Calculated maximum shift of a host atom and gap between filled and empty levels of point defects in crystals that contain silicon

Each row gives the calculated maximum shift of a host atom and gap between filled and empty levels of one of 8 point defects in crystals that contain silicon (PBE+D3(BJ), CP2K 2026.2).

```json
[
  {"crystal": "SiGeO4", "crystal structure": "C222_1", "defect": "O vacancy (site 2 of 2), cell of 23 atoms", "max. shift of a host atom (Å)": 0.44, "gap between filled and empty levels (eV)": 4.447},
  {"crystal": "SiO2", "crystal structure": "Pbcn", "defect": "O vacancy, cell of 23 atoms", "max. shift of a host atom (Å)": 0.09, "gap between filled and empty levels (eV)": 3.106},
  {"crystal": "SiGe3O8", "crystal structure": "C2", "defect": "Ge interstitial, cell of 25 atoms", "max. shift of a host atom (Å)": 1.67, "gap between filled and empty levels (eV)": 2.436},
  {"crystal": "Si5SnC6", "crystal structure": "P3m1", "defect": "Si-on-Sn antisite, cell of 48 atoms", "max. shift of a host atom (Å)": 0.24, "gap between filled and empty levels (eV)": 1.283},
  {"crystal": "SiGe5N8", "crystal structure": "F-43m", "defect": "O interstitial, cell of 29 atoms", "max. shift of a host atom (Å)": 0.46, "gap between filled and empty levels (eV)": 1.044},
  {"crystal": "Si3SnC4", "crystal structure": "P-43m", "defect": "Si vacancy, cell of 31 atoms", "max. shift of a host atom (Å)": 0.26, "gap between filled and empty levels (eV)": 0.149},
  {"crystal": "SiC", "crystal structure": "Cmmm", "defect": "F interstitial, cell of 29 atoms", "max. shift of a host atom (Å)": 0.39, "gap between filled and empty levels (eV)": 0.000},
  {"crystal": "Ge2SiN4", "crystal structure": "I-42d", "defect": "Li interstitial, cell of 29 atoms", "max. shift of a host atom (Å)": 0.23, "gap between filled and empty levels (eV)": 0.000}
]
```

Mean gap between filled and empty levels: 3.330 eV for the 3 crystals that contain oxygen, 0.495 eV for the rest. Here gap between filled and empty levels and maximum shift of a host atom vary without a clear connection.